Computed formation energy and mean nearest-neighbour distance of crystals of space group I4mm

The following table summarizes calculated formation energy and mean nearest-neighbour distance for 11 crystals of space group I4mm. The calculations employed PBEsol as implemented in VASP 6.6.1. The mean atomic mass requires no calculation and is obtained from the chemical formula.

| crystal | formation energy (eV/atom) | mean nearest-neighbour distance (Å) | mean atomic mass (u) |
|---|---|---|---|
| ZrHf3Si4Se4 | −1.11 | 2.65 | 88 |
| AlCoNi | −0.31 | 2.43 | 48 |
| Ti2CrC2N | −0.90 | 2.07 | 31 |
| BaCaTiO4 | −3.08 | 2.12 | 41 |
| Ta2VWSi6Ge2 | −0.41 | 2.62 | 76 |
| Sc3Al3InN7 | −1.35 | 2.05 | 31 |
| Ta2V2Si4As3P | −0.56 | 2.53 | 69 |
| Cd2SnSe2S | −0.46 | 2.72 | 89 |
| ZrHf3Pb4O12 | −2.63 | 2.13 | 82 |
| CdSnPbTe3 | −0.29 | 3.03 | 137 |
| RbLaTiO4 | −2.97 | 2.18 | 48 |

Of all entries, CdSnPbTe3 shows the highest formation energy, −0.29 eV/atom, whereas the formation energy of BaCaTiO4, −3.08 eV/atom, is the lowest. The mean nearest-neighbour distance generally follows the formation energy, being larger in crystals whose formation energy is higher.

A counterexample is given by AlCoNi and ZrHf3Si4Se4. With a formation energy of −0.31 eV/atom, AlCoNi exceeds ZrHf3Si4Se4 (−1.11 eV/atom) in this respect, but its mean nearest-neighbour distance, 2.43 Å, is smaller than the 2.65 Å found for ZrHf3Si4Se4. Another deviation is found for Ti2CrC2N relative to RbLaTiO4. Despite a higher formation energy (−0.90 eV/atom versus −2.97 eV/atom), Ti2CrC2N has a mean nearest-neighbour distance of 2.07 Å, which is smaller than the 2.18 Å obtained for RbLaTiO4. Crystals that contain oxygen, 3 in number, show a mean formation energy of −2.89 eV/atom, whereas the others show a mean of −0.67 eV/atom.